The formation energy, Drude plasma energy and basal-plane product of resistivity and mean free path of 11 crystals that contain indium are tabulated below. I obtained them from calculations with PBE, carried out in VASP. Mean atomic masses are taken from the formulas, not from the calculations.

| crystal | structure | formation energy (eV/atom) | Drude plasma energy (eV) | mean atomic mass (u) | basal-plane product of resistivity and mean free path (×10⁻¹⁶ Ω m²) |
|---|---|---|---|---|---|
| TaInS2 | P-6m2 | -0.87 | 3.7 | 90.0 | 18.15 |
| In3Pt2 | P-3m1 | -0.47 | 5.1 | 146.9 | 15.99 |
| In3Pd2 | P-3m1 | -0.46 | 5.4 | 111.5 | 13.54 |
| In3Ni2 | P-3m1 | -0.17 | 5.0 | 92.4 | 13.00 |
| InCuAuSn | P3m1 | -0.13 | 7.2 | 123.5 | 9.63 |
| In3Ag | P-6m2 | 0.03 | 8.1 | 113.1 | 9.38 |
| In2Pd3 | R-3m | -0.36 | 6.8 | 109.8 | 9.10 |
| In3Ag | P4/mmm | 0.01 | 8.0 | 113.1 | 8.90 |
| In2Ni3Au | P-3m1 | -0.11 | 5.7 | 100.4 | 8.26 |
| InNiAuSn | P3m1 | -0.21 | 6.7 | 122.3 | 7.89 |
| In2Ag | R-3m | 0.05 | 8.9 | 112.5 | 7.87 |

TaInS2 has the largest basal-plane product of resistivity and mean free path in the table, at 18.15 ×10⁻¹⁶ Ω m², and In2Ag the smallest basal-plane product of resistivity and mean free path, at 7.87 ×10⁻¹⁶ Ω m². Formation energy and basal-plane product of resistivity and mean free path broadly move in opposite directions. Most crystals with a higher formation energy have a smaller basal-plane product of resistivity and mean free path.

One exception is In3Ag (P-6m2): its formation energy is higher than that of InNiAuSn (0.03 eV/atom against -0.21 eV/atom), yet its basal-plane product of resistivity and mean free path is larger (9.38 ×10⁻¹⁶ Ω m² against 7.89 ×10⁻¹⁶ Ω m²). In3Ni2 and In2Pd3 do not follow the tendency either. With -0.17 eV/atom against -0.36 eV/atom, In3Ni2 has the higher formation energy, but its basal-plane product of resistivity and mean free path is larger, at 13.00 ×10⁻¹⁶ Ω m² compared with 9.10 ×10⁻¹⁶ Ω m² for In2Pd3. Crystals that contain gold (3 of them) average 8.59 ×10⁻¹⁶ Ω m² in basal-plane product of resistivity and mean free path, while the remaining ones average 11.99 ×10⁻¹⁶ Ω m².